### Calculated ionisation energy, minimum direct gap and electron affinity of films with (0001) faces that contain silicon

The table lists the ionisation energy, minimum direct gap and electron affinity of 6 films with (0001) faces that contain silicon, as calculated with PBE in VASP.

| crystal | crystal structure | film | ionisation energy (eV) | minimum direct gap (eV) | electron affinity (eV) |
|---|---|---|---|---|---|
| Si5Se2O8(0001) | – | 9 Å, Se at the surface | 6.41 | 2.38 | 4.03 |
| SiSn(0001) | P-6m2 | 7.0 Å, H-capped | 4.56 | 0.42 | 4.14 |
| SiO2(0001) | P3_121 | 12.9 Å | 8.37 | 3.71 | 4.69 |
| Si(0001) | P6_3/mmc | 6.4 Å, H-capped | 4.78 | 1.69 | 3.56 |
| MgSiO3(0001) | R-3 | 18.3 Å | 5.14 | 4.24 | 1.05 |
| Si5S2O8(0001) | – | 9 Å, S at the surface | 7.13 | 2.88 | 4.25 |

A larger minimum direct gap is in general accompanied by a higher ionisation energy. One departure is seen for MgSiO3(0001), whose minimum direct gap of 4.24 eV is larger than the 2.88 eV of Si5S2O8(0001), while its ionisation energy of 5.14 eV is lower than the 7.13 eV of Si5S2O8(0001). Values of ionisation energy extend from 4.56 eV, calculated for SiSn(0001), up to 8.37 eV, calculated for SiO2(0001).